The density and volume per atom reported here for 12 crystals that contain phosphorus are calculated values. I obtained them with PBEsol, as implemented in VASP 6.6.1, and list them in the table.

| crystal | structure | density (g/cm³) | volume per atom (Å³) |
|---|---|---|---|
| In2BiP | P-4m2 | 6.26 | 31.140 |
| Ca3AsP | Pm-3m | 2.44 | 30.732 |
| Al3GaBi2SbP | Cm | 5.38 | 27.838 |
| Ga2In2SbP3 | Pm | 4.95 | 24.498 |
| Al2GaIn2As2P3 | Pm | 4.26 | 23.235 |
| CuSnP2 | I-42d | 4.89 | 20.748 |
| Ca3Ag3AsP2 | P-62m | 5.45 | 19.656 |
| Cu2GeSnP4 | I-4 | 4.70 | 19.530 |
| Hf2Si2PI | P4mm | 8.45 | 18.707 |
| Al2BAsP2 | Imm2 | 3.09 | 18.051 |
| ScB2P3 | Cmcm | 3.21 | 13.759 |
| MnFe2Co3P3 | Amm2 | 7.58 | 10.616 |

The density and the volume per atom show no consistent relation across these crystals. Density follows directly from two quantities, the mean atomic mass and the volume per atom. Taking their ratio in u/Å³ and multiplying by 1.6605 converts it to g/cm³.